# Change in volume per atom and distance to the site's neighbours of point defects in crystals that contain arsenic

The table below lists the change in volume per atom and distance to the site's neighbours of 12 point defects in crystals that contain arsenic, all calculated with PBE in VASP.

```
crystal     crystal structure                      defect  change in volume (%)  mean distance to neighbours (Å)
Ag3AsS3                   R3c                    16.7% Si                  -0.5                             2.15
Ga4InAs5                  R3m  Be-doped, cell of 30 atoms                  -2.8                             2.32
Al3SbAs2                 P3m1                      25% Se                  -1.4                             2.51
ZnSnAsP                  Pmm2                      25% Si                  -0.7                             2.51
BaCd2As2                P-3m1                    8.33% Al                  -0.3                             2.59
LaNiIrAs2              P4/nmm  Al-doped, cell of 30 atoms                   1.5                             2.60
CaGa2As2                 R-3m  Cd-doped, cell of 35 atoms                   0.9                             2.66
AlIn7As6P2                 Pm                    16.7% Ge                   0.1                             2.68
GaIn3As4                P-43m  Pb-doped, cell of 32 atoms                   2.7                             2.82
Ga2In3AsP4                R3m  Te-doped, cell of 30 atoms                   3.3                             2.83
GaIn2As3                 P3m1                    5.56% Te                   2.2                             2.91
In7Sb5As2                 R3m                    4.76% Pb                   0.9                             2.93
```

The distance to the site's neighbours ranges from 2.15 Å for Ag3AsS3 with 16.7% Si up to 2.93 Å for In7Sb5As2 with 4.76% Pb. The distance to the site's neighbours and the change in volume per atom tend to rise together in this table, although not without exception.

Not every pair follows this. The change in volume per atom of In7Sb5As2 with 4.76% Pb (0.9 %) is smaller than that of Pb-doped GaIn3As4 (2.7 %), even though In7Sb5As2 with 4.76% Pb has a larger distance to the site's neighbours, 2.93 Å against 2.82 Å. The 6 crystals that contain indium have a mean distance to the site's neighbours of 2.75 Å, while the rest have a mean of 2.50 Å.